## Calculated energy above the bulk and work function of sheets that contain tin

Calculated energy above the bulk and work function for 12 sheets that contain tin are given in the table. The calculations used LDA as implemented in SIESTA.

```
crystal             form  energy above the bulk (J/m²)  work function (eV)
ZrSnTe2Se2      2 layers                         0.273                 5.5
TiSnSe4         4 layers                         0.281                 6.0
TaSnSe4         2 layers                         0.348                 5.6
CuSn3O4         2 layers                         0.429                 4.8
TiSnSe2S2       2 layers                         0.339                 6.0
MnSnH3      single layer                         0.343                 4.4
HfSnSe2S2       2 layers                         0.256                 6.1
TaSnS4          2 layers                         0.332                 5.8
TiSnSe3S        3 layers                         0.267                 5.9
ZrSnSe2S2   single layer                         0.208                 6.1
NbSnSe2S2   single layer                         0.349                 5.7
Hf3SnSe8        2 layers                         0.303                 5.9
```

For TiSnSe2S2 the energy above the bulk is 0.339 J/m², and for MnSnH3 it is 0.343 J/m², so the two are close. Their work functions, however, are 6.0 eV and 4.4 eV. The energy above the bulk and the work function broadly move in opposite directions. Crystals with a higher energy above the bulk mostly have a smaller work function.

This does not hold for TiSnSe2S2 and ZrSnTe2Se2. Although the energy above the bulk of TiSnSe2S2 is higher (0.339 J/m² compared with 0.273 J/m²), its work function is larger (6.0 eV compared with 5.5 eV). A comparison of TiSnSe4 with TiSnSe3S also runs against the trend. With 0.281 J/m² against 0.267 J/m², TiSnSe4 has the higher energy above the bulk, but its work function of 6.0 eV is larger than that of TiSnSe3S, which is 5.9 eV. A mean work function of 5.9 eV is found for the 9 crystals that contain selenium, compared with 5.0 eV for the remainder.